## Computed Young's modulus, maximum zone-centre phonon frequency without LO shift, volume per atom and bulk modulus for a set of crystals that contain palladium

Each of the 10 crystals that contain palladium in the table has its Young's modulus, maximum zone-centre phonon frequency without LO shift, volume per atom and bulk modulus from a calculation with MEAM, run in LAMMPS.

```
crystal  structure  Young's modulus (GPa)  max. phonon at Γ, no LO shift (cm⁻¹)  volume per atom (Å³)  bulk modulus (GPa)
FePd3         Pmmm                 125.64                                   196                  14.3              172.27
Pd8Mo       I4/mmm                 153.79                                   209                  14.8              209.51
Ni2Pd    CdI2 type                 191.72                                   254                  12.5              187.19
Ni3Pd       P2_1/m                 195.37                                   282                  12.0              187.40
Ni5Pd         C2/m                 209.77                                   288                  11.7              187.43
Co3Pd        P-3m1                 226.81                                   311                  12.2              218.08
Co3Pd2      I4/mmm                 352.38                                   316                  12.5              257.99
Co3Pd2        R-3m                 251.59                                   319                  12.7              250.47
Co6Pd        P-3m1                 236.95                                   320                  11.7              211.81
Co3Pd         Pmmm                 290.10                                   321                  12.2              250.56
```

The highest Young's modulus belongs to Co3Pd2 (I4/mmm) (352.38 GPa), the lowest Young's modulus to FePd3 (125.64 GPa). In general, the maximum zone-centre phonon frequency without LO shift is higher where the Young's modulus is higher, though not in every case. Co3Pd2 (I4/mmm) and Co6Pd go against the tendency. With 352.38 GPa against 236.95 GPa, the Young's modulus of Co3Pd2 (I4/mmm) is higher, while its maximum zone-centre phonon frequency without LO shift, 316 cm⁻¹, is lower than that of Co6Pd, 320 cm⁻¹.